For 10 point defects in crystals that contain oxygen, the change in volume per atom, gap between filled and empty levels, maximum atomic spin moment and distance to the site's neighbours were calculated with r2SCAN using the unnamed code, and the results are collected in the table below.

```
crystal    crystal structure                      defect  change in volume (%)  gap between filled and empty levels (eV)  max. spin moment of an atom (μB)  mean distance to neighbours (Å)
CuPb2TeO6               I4/m   N-doped, cell of 50 atoms                   1.3                                      0.00                              0.69                            1.993
BaBe3O4                P-62c  Cl-doped, cell of 64 atoms                   2.6                                      0.91                              0.04                            2.071
CaV2O5                  Pmmn   S-doped, cell of 32 atoms                   3.4                                      0.65                              0.94                            2.073
Si3SnO8                 Immm  Bi-doped, cell of 48 atoms                   2.0                                      0.15                              0.15                            2.105
Mg2ZnO3                P-3m1   N-doped, cell of 24 atoms                   0.7                                      0.00                              0.49                            2.117
InAgO2                  R-3m  Zn-doped, cell of 28 atoms                  -2.5                                      0.00                              0.07                            2.127
AlGa2InO6                 R3  Hg-doped, cell of 40 atoms                   3.1                                      0.00                              0.19                            2.230
MgGeO3                   R-3   P-doped, cell of 40 atoms                   4.7                                      1.53                              0.42                            2.294
NiO                     R-3m  Pb-doped, cell of 28 atoms                   6.2                                      1.30                              1.61                            2.371
CaSnO3                   R-3   P-doped, cell of 40 atoms                   3.2                                      1.16                              0.49                            2.571
```

The change in volume per atom and the gap between filled and empty levels tend to increase together: crystals with a larger change in volume per atom mostly show a larger gap between filled and empty levels. Compared with Bi-doped Si3SnO8, Hg-doped AlGa2InO6 has the larger change in volume per atom (3.1 % against 2.0 %) and nevertheless the smaller gap between filled and empty levels (0.00 eV against 0.15 eV), contrary to the tendency.